**Calculated maximum atomic spin moments of crystals that contain oxygen**

The table below gives calculated maximum atomic spin moments for 7 crystals that contain oxygen, obtained with LDA as implemented in FLEUR. Mean atomic mass depends only on the formula, so it is listed as given rather than computed.

| crystal | mean atomic mass (u) | max. spin moment of an atom (μB) |
|---|---|---|
| Fe2CO (R-3m) | 34.9 | 1.729 |
| LaNdO3 (P3m1) | 66.2 | 2.942 |
| Gd2O3 (P-3m1) | 72.5 | 6.857 |
| CoNiO2 (Pmmm) | 37.4 | 2.249 |
| Gd2SO2 (P-3m1) | 75.7 | 6.872 |
| Nd2CuO4 (I4/mmm) | 59.4 | 2.816 |
| GdYO3 (P3m1) | 58.8 | 6.861 |

Of the crystals listed, Fe2CO has the smallest maximum atomic spin moment (1.729 μB) and Gd2SO2 the largest (6.872 μB). In most cases, the entries with a larger maximum atomic spin moment are also those with a higher mean atomic mass.

One counter-example is GdYO3, whose maximum atomic spin moment of 6.861 μB is larger than the 2.942 μB of LaNdO3. Even so, its mean atomic mass is lower, at 58.8 u compared with 66.2 u. Gd2SO2 (6.872 μB) and GdYO3 (6.861 μB) are almost matched in maximum atomic spin moment, yet their mean atomic mass differs noticeably, at 75.7 u and 58.8 u respectively.